Minimum direct gaps of crystals with the wurtzite structure

The table covers 6 crystals with the wurtzite structure. Its columns give the minimum direct gaps, computed with PBE in GPAW 26.7.0. The geometries come from an earlier relaxation with r2SCAN. Mean atomic mass comes from the chemical formula alone. No calculation was needed for it.

```
crystal  minimum direct gap (eV)  mean atomic mass (u)
CuI                         0.92                    95
MgTe                        2.34                    76
AlSb                        1.01                    74
InP                         0.67                    73
GaAs                        0.51                    72
CuCl                        0.34                    49
```

On the whole, a crystal with a higher mean atomic mass also has a larger minimum direct gap. This is a tendency, not a law. CuI is an exception. Its mean atomic mass is higher than that of MgTe (95 u against 76 u). Yet its minimum direct gap is smaller: 0.92 eV against 2.34 eV. MgTe has the largest minimum direct gap in the table, at 2.34 eV. CuCl has the smallest minimum direct gap, at 0.34 eV.